The table below lists the electron affinity, ionisation energy and minimum direct gap of 12 films with (11-20) faces that contain nitrogen, all calculated with HSE06 in VASP. Note for beginners: the structures were not relaxed with the same method. That step was done beforehand with r2SCAN.

| crystal | crystal structure | film | electron affinity (eV) | ionisation energy (eV) | minimum direct gap (eV) |
|---|---|---|---|---|---|
| Al2PN(11-20) | R3m | 3.5 Å | 2.84 | 6.463 | 3.82 |
| ZnGeN2(11-20) | R3m | 6.4 Å | 4.47 | 6.289 | 1.82 |
| Al2In2P3N(11-20) | P3m1 | 5.8 Å | 4.00 | 5.892 | 2.03 |
| In3P2N(11-20) | P3m1 | 7.9 Å | 4.26 | 5.717 | 1.46 |
| AlIn2P2N(11-20) | P3m1 | 5.8 Å | 4.17 | 5.675 | 1.63 |
| ScAl3N4(11-20) | P3m1 | 8.0 Å | 2.05 | 5.626 | 3.57 |
| CdSiSbN(11-20) | P3m1 | 3.9 Å | 3.02 | 5.456 | 2.59 |
| ScGaN2(11-20) | P3m1 | 6.7 Å | 2.07 | 5.059 | 3.05 |
| ScAlN2(11-20) | R3m | 9.8 Å | 1.88 | 4.846 | 3.01 |
| Sc3AlN4(11-20) | R-3m | 6.2 Å | 1.98 | 4.262 | 2.48 |
| ZnMoN2(11-20) | P6_3/mmc | 5.8 Å | 3.44 | 4.243 | 0.86 |
| Li5NCl2(11-20) | R-3m | 3.6 Å | 1.71 | 3.761 | 2.06 |

The largest electron affinity in this table is that of ZnGeN2(11-20), 4.47 eV, while the smallest is that of Li5NCl2(11-20), 1.71 eV. There is a tendency here: the higher the ionisation energy, the larger the electron affinity. It does not hold for every pair. Compare Al2PN(11-20) with AlIn2P2N(11-20). Although Al2PN(11-20) has the higher ionisation energy of the two (6.463 eV and 5.675 eV), its electron affinity of 2.84 eV is smaller than the 4.17 eV of AlIn2P2N(11-20). We see this again for ScAl3N4(11-20) and ZnMoN2(11-20). Here ScAl3N4(11-20) has the higher ionisation energy, 5.626 eV compared with 4.243 eV for ZnMoN2(11-20). Even so, its electron affinity is smaller, at 2.05 eV as opposed to 3.44 eV. The mean electron affinity is 4.14 eV for the 3 crystals that contain indium, and 2.61 eV for those that do not. Two crystals can share nearly the same ionisation energy and still differ in electron affinity: AlIn2P2N(11-20) has 5.675 eV and 4.17 eV, while ScAl3N4(11-20) has 5.626 eV and 2.05 eV.